**Crystals that contain oxygen: volume per atom and band gap**

This entry covers 18 crystals that contain oxygen. Their volume per atom and band gap come from LDA calculations run in the unnamed plane-wave code.

| crystal | structure | volume per atom (Å³) | band gap (eV) |
|---|---|---|---|
| HfSiO4 | I4_1/amd | 10.5 | 5.4 |
| ZnBe5O6 | Cm | 7.4 | 4.6 |
| YScO3 | R-3 | 12.5 | 4.4 |
| Ta2O5 | Pbam | 16.6 | 3.0 |
| Ge2N2O | Cmc2_1 | 13.5 | 3.0 |
| Ba2Br2O | Ibam | 29.0 | 2.9 |
| Rb2KNb3O9 | P3m1 | 12.8 | 2.1 |
| WTeO6 | R-3 | 11.9 | 2.1 |
| K2TaNbO6 | I4mm | 12.4 | 1.8 |
| SrBiAsO6 | P312 | 13.7 | 1.8 |
| Zn5CdS5O | P3m1 | 18.1 | 0.6 |
| Sr2Cu3Cl2O4 | I4/mmm | 16.0 | 0.0 |
| NbVO4 | Cmmm | 10.5 | 0.0 |
| TiSnSeO2 | Pmm2 | 16.3 | 0.0 |
| LaAgSO | P3m1 | 20.8 | 0.0 |
| Cu3O4 | I4_1/amd | 9.8 | 0.0 |
| TiClO | Pmmn | 15.2 | 0.0 |
| Li2VBiO6 | P4/m | 10.8 | 0.0 |

Looking at the volume per atom, ZnBe5O6 is at the low end of the table with 7.4 Å³ and Ba2Br2O at the high end with 29.0 Å³. Sorting the crystals by band gap does not bring any clear order into the volume per atom.

Band gaps calculated with LDA are usually smaller than measured ones.